This table covers 6 crystals of space group P2_1. It shows the minimum direct gap, transverse speed of sound and lattice parameter c of each. The values were computed with r2SCAN, using the unnamed plane-wave code. Some of these crystals exist only on paper. Whether all of them can be made is not shown by such calculations.

| crystal | minimum direct gap (eV) | transverse speed of sound (km/s) | c (Å) |
|---|---|---|---|
| SiSn | 0.51 | 2.87 | 6.3854 |
| HfSiN2O | 4.23 | 2.89 | 5.9342 |
| YNbO4 | 3.43 | 3.71 | 5.3794 |
| GeSn | 0.36 | 2.42 | 7.6683 |
| SiGeN2O | 4.48 | 4.66 | 5.3735 |
| ZrSiN2O | 3.71 | 3.43 | 5.9861 |

The minimum direct gap ranges from 0.36 eV to 4.48 eV. The low end is GeSn. The high end is SiGeN2O. The minimum direct gap mostly falls as the lattice parameter c grows. A few crystals may break this pattern.

An exception: HfSiN2O has a lattice parameter c of 5.9342 Å, above the 5.3794 Å of YNbO4. Its minimum direct gap, 4.23 eV, is larger than the 3.43 eV of YNbO4. The mean minimum direct gap is 4.14 eV for the 3 crystals that contain nitrogen. It is 1.43 eV for the others.